Below are 8 crystals that contain niobium. Their maximum atomic spin moment, density of states near the Fermi level and degree of spin polarisation near the Fermi level come from LDA calculations run in VASP. These values rest on structures relaxed earlier with PBE. Mean atomic masses are given for comparison. They follow from the formula and are not an output of the calculations.

```
crystal    structure  mean atomic mass (u)  max. spin moment of an atom (μB)  DOS within 0.2 eV of the Fermi level (states/eV per atom)  degree of spin polarisation (%)
NbVO4           Cmmm                  34.6                              1.49                                                      0.638                               82
Sr2NbRuO6       I4/m                  46.5                              0.75                                                      0.381                               62
Ba2NbRuO6      Fm-3m                  56.5                              0.74                                                      0.390                               61
NbRuPb2O6       I4/m                  70.4                              0.75                                                      0.385                               60
TiNbO4         I-4m2                  34.1                              0.40                                                      0.677                               51
Nb2MnFe       P4/mmm                  74.1                              0.93                                                      0.850                               48
Nb2MnSi6        C222                  45.5                              0.69                                                      0.372                               25
NbVS4           Cmmm                  45.3                              0.18                                                      0.734                                9
```

The degree of spin polarisation near the Fermi level and the maximum atomic spin moment tend to go together. A higher degree of spin polarisation near the Fermi level usually comes with a larger maximum atomic spin moment. This does not hold for Ba2NbRuO6 against Nb2MnFe. With 61 % its degree of spin polarisation near the Fermi level is higher than the 48 % of Nb2MnFe, but its maximum atomic spin moment is smaller: 0.74 μB compared with 0.93 μB. Not all of these crystals are necessarily possible to make. The calculations do not settle that, and some exist only on paper.